Calculated mean nearest-neighbour distance and minimum direct gap of crystals that contain aluminium

Using CP2K 2026.2 at the LDA level, the mean nearest-neighbour distance and minimum direct gap were computed for 9 crystals that contain aluminium, and the table below reports them. The mean atomic mass is taken from the chemical formula and does not depend on the calculations.

```
crystal     structure  mean nearest-neighbour distance (Å)  minimum direct gap (eV)  mean atomic mass (u)
AlB3N4           P3m1                                 1.57                     5.14                  14.4
GaAl3As4        I-42m                                 2.44                     1.50                  56.3
Al4GaP5          Imm2                                 2.35                     1.49                  33.3
Al3InAs4        P-43m                                 2.46                     1.40                  61.9
Al2GaIn2P5       Imm2                                 2.38                     1.39                  50.8
AlGa4InP6        P3m1                                 2.36                     0.91                  50.5
YAlInN3          I4mm                                 2.08                     0.89                  45.5
AlIn3Cu4O8       C2/m                                 1.89                     0.71                  47.1
AlB2P3           Cmcm                                 1.90                     0.68                  23.6
```

Across the table, crystals with a higher mean atomic mass mostly have a larger mean nearest-neighbour distance as well, although the link is not strict. The comparison between AlIn3Cu4O8 and Al4GaP5 departs from this pattern, since AlIn3Cu4O8 has the higher mean atomic mass, 47.1 u against 33.3 u, while its mean nearest-neighbour distance is smaller, 1.89 Å against 2.35 Å.